For 12 crystals of space group Imma that contain nitrogen I calculated the minimum direct gap and lattice parameter a with PBEsol, using VASP 6.6.1. The results are in the table below.

```json
[
  {"crystal": "Zr2SiN4", "minimum direct gap (eV)": 0.95, "a (Å)": 5.861},
  {"crystal": "LaTiNO2", "minimum direct gap (eV)": 0.96, "a (Å)": 5.479},
  {"crystal": "Si2GeN4", "minimum direct gap (eV)": 1.84, "a (Å)": 5.584},
  {"crystal": "ScAl2InN4", "minimum direct gap (eV)": 1.85, "a (Å)": 6.117},
  {"crystal": "Ge2SnN4", "minimum direct gap (eV)": 0.73, "a (Å)": 6.011},
  {"crystal": "ScAlGaInN4", "minimum direct gap (eV)": 2.07, "a (Å)": 6.137},
  {"crystal": "Hf2SiN4", "minimum direct gap (eV)": 1.29, "a (Å)": 5.867},
  {"crystal": "LaZrNO2", "minimum direct gap (eV)": 1.85, "a (Å)": 5.739},
  {"crystal": "HfSi2N4", "minimum direct gap (eV)": 0.54, "a (Å)": 5.822},
  {"crystal": "Sc2AlInN4", "minimum direct gap (eV)": 0.94, "a (Å)": 6.309},
  {"crystal": "Ge2SiN4", "minimum direct gap (eV)": 2.33, "a (Å)": 5.687},
  {"crystal": "Si2SnN4", "minimum direct gap (eV)": 1.68, "a (Å)": 5.797}
]
```

Between minimum direct gap and lattice parameter a there is no clear pattern in this table. Minimum direct gap ranges from 0.54 eV for HfSi2N4 up to 2.33 eV for Ge2SiN4.